The table below lists the change in volume per atom and distance to the site's neighbours of 15 aluminium-doped crystals that contain germanium. All values were calculated with PBE in the unnamed plane-wave code.

| crystal | crystal structure | defect | change in volume (%) | mean distance to neighbours (Å) |
|---|---|---|---|---|
| SiGe | P-6m2 | Al-doped, cell of 36 atoms | 0.600 | 2.4575 |
| Si7Ge8Sn | Cm | Al-doped, cell of 32 atoms | 0.591 | 2.4769 |
| SiGe4Sn | P3m1 | Al-doped, cell of 24 atoms | 0.389 | 2.5051 |
| Si7Ge6Sn | R3m | Al-doped, cell of 42 atoms | 0.371 | 2.4854 |
| Ti2SiGe | Pmmm | Al-doped, −1.2% biaxial strain in the (100) plane, cell of 32 atoms | 0.357 | 2.7665 |
| Ti9WGe6 | Amm2 | Al-doped, cell of 32 atoms | 0.306 | 2.7534 |
| Ge2SiN4 | Pm | Al-doped, cell of 42 atoms | 0.144 | 1.8599 |
| Ge3SnC4 | Pm | Al-doped, cell of 32 atoms | 0.124 | 2.0250 |
| TiSiGe | F222 | Al-doped, cell of 36 atoms | 0.086 | 2.7389 |
| MgGeP2 | Pna2_1 | Al-doped, cell of 32 atoms | 0.036 | 2.3705 |
| SiGe6 | R-3m | Al-doped, cell of 42 atoms | -0.098 | 2.4758 |
| Ti3VSi2Ge2 | Pmmm | Al-doped, cell of 32 atoms | -0.377 | 2.7528 |
| Sc2GeTe4 | I-4m2 | Al-doped, cell of 35 atoms | -0.463 | 2.8962 |
| HfGe2Sn | R3m | Al-doped, cell of 28 atoms | -1.502 | 2.5448 |
| Ge2Sn3C | P3m1 | Al-doped, cell of 24 atoms | -2.503 | 2.4572 |

Sorting the table by distance to the site's neighbours does not bring the change in volume per atom into any recognizable order.